For 8 crystals of space group Pnma I calculated the static permittivity and maximum zone-centre phonon frequency without LO shift with PBEsol, using VASP, and collected the results in the table below.

| crystal | static relative permittivity | max. phonon at Γ, no LO shift (cm⁻¹) |
|---|---|---|
| NaTaO3 | 145.35 | 936.85 |
| SrZrO3 | 36.20 | 777.49 |
| CaCO3 | 10.19 | 1571.46 |
| SrH2 | 9.97 | 1059.32 |
| KNaSe | 8.69 | 193.94 |
| BaCO3 | 7.97 | 1505.72 |
| SrCO3 | 7.68 | 1540.61 |
| NaMgF3 | 7.28 | 491.69 |

Static permittivity and maximum zone-centre phonon frequency without LO shift don't seem to be connected in any obvious way here. Along CaCO3 10.19, SrCO3 7.68, BaCO3 7.97, where only one element changes down a group, the static permittivity is not monotonic. If you sort by static permittivity, NaTaO3 comes out on top with 145.35 and NaMgF3 at the bottom with 7.28.